## Computed maximum atomic spin moment and maximum gap near the Fermi level for point defects in crystals that contain magnesium

Using PBE0 in VASP 6.6.1, we calculated the maximum atomic spin moment and maximum gap near the Fermi level of 11 point defects in crystals that contain magnesium, and the results are listed below. The geometries come from an earlier relaxation with r2SCAN.

\begin{tabular}{lrrrr}
\hline
crystal & crystal structure & defect & max. spin moment of an atom (μB) & max. gap near the Fermi level (eV) \\
\hline
Mg2Zn3O5 & Imm2 & Mn-doped, cell of 30 atoms & 4.479 & 3.2 \\
MgNiO2 & R-3m & O interstitial, cell of 29 atoms & 1.692 & 5.3 \\
KMgF3 & cubic perovskite & 25\% Cu & 0.801 & 5.3 \\
MgSiN2 & I-42d & N interstitial, cell of 33 atoms & 0.464 & 3.1 \\
Mg2TiSiO6 & R3 & Mg-on-Ti antisite, cell of 40 atoms & 0.339 & 4.2 \\
Y4MgZnS8 & F-43m & 12.5\% P & 0.337 & 0.7 \\
Mg5ZnO6 & C2/m & Mg vacancy (site 1 of 3), cell of 23 atoms & 0.329 & 4.6 \\
MgZn2O3 & P3m1 & Ag-doped, cell of 48 atoms & 0.276 & 1.7 \\
MgSiO3 & R-3 & Ga-doped, cell of 40 atoms & 0.126 & 7.2 \\
MgS & rock salt & Mg interstitial, cell of 55 atoms & 0.069 & 3.4 \\
MgTe & wurtzite & Li interstitial, cell of 37 atoms & 0.033 & 2.2 \\
\hline
\end{tabular}

- In this table, maximum atomic spin moment and maximum gap near the Fermi level show no clear relation to each other.
- Despite nearly matching maximum atomic spin moment (0.339 μB for the Mg-on-Ti antisite in Mg2TiSiO6, 0.337 μB for Y4MgZnS8 with 12.5% P), the two differ clearly in maximum gap near the Fermi level, with 4.2 eV and 0.7 eV.
- The table spans maximum atomic spin moment values from 0.033 μB for the Li interstitial in MgTe up to 4.479 μB for Mn-doped Mg2Zn3O5.